Table of formation energy, mean nearest-neighbour distance and density for crystals that contain scandium

Using PET-OMAD-S as implemented in UPET, the formation energy, mean nearest-neighbour distance and density of 21 crystals that contain scandium were calculated. The results are shown below.

```
crystal     structure  formation energy (eV/atom)  mean nearest-neighbour distance (Å)  density (g/cm³)
ScAlB2N4         P3m1                      −0.931                                 1.67            3.460
ScAlB2N4          R3m                      −0.970                                 1.68            3.503
Sc5AlN6           R32                      −1.827                                 2.06            3.686
ScC         rock salt                      −0.219                                 2.32            3.807
Sc2Al2GaN5        R3m                      −1.323                                 1.94            3.884
ScAlN2           R-3m                      −1.672                                 2.11            4.265
Sc3AlN4          P2/c                      −1.846                                 2.16            4.316
Ba2ScSbS6       Fm-3m                      −1.331                                 2.67            4.339
Sc6InSnB2       Fm-3m                      −0.536                                 2.50            4.433
Sc3Ga2InN6       P3m1                      −1.052                                 2.02            4.879
YScAlN3          P2/c                      −1.609                                 2.17            4.975
Y2Sc3N5        I4/mmm                      −1.940                                 2.26            5.085
ScGa2N3          P3m1                      −0.932                                 1.97            5.092
ScNbSe3           R-3                      −1.219                                 2.62            5.766
Sc3Ga2InN6         Cm                      −1.013                                 2.16            6.008
Sc2Pb2P2C       P-6m2                      −0.137                                 2.43            6.345
CaScTlN2          R3m                      −0.906                                 2.26            6.761
ScPb3S4         Pm-3m                      −0.757                                 2.87            6.957
LuScBiSb          R3m                      −0.801                                 2.95            8.497
ScTaGe4          F222                      −0.415                                 2.67            8.638
ScHf2Nb          Pmm2                       0.093                                 3.01            9.884
```

As a rule, though with some exceptions, the crystals with the higher densities also have the larger mean nearest-neighbour distances. ScGa2N3 goes against this trend. Its density is higher than that of ScC, 5.092 g/cm³ against 3.807 g/cm³. Yet its mean nearest-neighbour distance is smaller, 1.97 Å against 2.32 Å. The tendency is broken again by Sc3Ga2InN6 (Cm) and Ba2ScSbS6. With 6.008 g/cm³, the density of Sc3Ga2InN6 (Cm) is higher than the 4.339 g/cm³ of Ba2ScSbS6, whereas its mean nearest-neighbour distance is smaller, at 2.16 Å compared with 2.67 Å. The density is highest for ScHf2Nb and lowest for ScAlB2N4 (P3m1), with values of 9.884 g/cm³ and 3.460 g/cm³. Among the 7 crystals that contain aluminium, the density averages 4.013 g/cm³, while the others average 6.178 g/cm³.